For 7 crystals of space group Pa-3, the volume per atom and minimum direct gap were calculated with rSCAN, using VASP, and are collected in the table. The mean atomic mass is not a calculated result. It follows directly from the chemical formula.

| crystal | mean atomic mass (u) | volume per atom (Å³) | minimum direct gap (eV) |
|---|---|---|---|
| SiN2 | 19 | 7.3 | 6.4 |
| CdO2 | 48 | 12.6 | 1.9 |
| PtP2 | 86 | 15.6 | 1.7 |
| PdP2 | 56 | 15.7 | 0.8 |
| CdS2 | 59 | 21.3 | 1.8 |
| CdSe2 | 90 | 24.9 | 1.2 |
| CdTe2 | 123 | 31.5 | 0.9 |

Where the minimum direct gap is larger, the volume per atom is usually smaller. One exception is given by CdSe2 and PdP2, with values of minimum direct gap of 1.2 eV and 0.8 eV and values of volume per atom of 24.9 Å³ and 15.7 Å³. Here the crystal with the larger minimum direct gap, CdSe2, has the larger volume per atom. The minimum direct gap ranges from 0.8 eV for PdP2 to 6.4 eV for SiN2.